For 12 crystals of space group Fmm2 that contain cobalt I calculated the formation energy and degree of spin polarisation near the Fermi level with PBE, running the calculations in VASP 6.6.1. The table lists the results.

```
crystal    formation energy (eV/atom)  degree of spin polarisation (%)
CoNiCu                         0.1254                               72
MnFe4Co2                       0.0217                                6
CoPd3B2                       −0.0228                               30
CoNi2PtB2                     −0.1897                               10
Co3NiB2                       −0.2302                               53
FeCoNi2B2                     −0.2480                               39
Fe2CoNiB2                     −0.2512                               36
FeCo3B2                       −0.2624                               50
CoNi3B2                       −0.2649                               16
MnCoNi2B2                     −0.2668                                0
Fe3CoB2                       −0.3000                               18
Mn3CoB2                       −0.3417                               50
```

In this table I see no clear relation between the degree of spin polarisation near the Fermi level and the formation energy. I find the highest degree of spin polarisation near the Fermi level for CoNiCu (72 %) and the lowest degree of spin polarisation near the Fermi level for MnCoNi2B2 (0 %).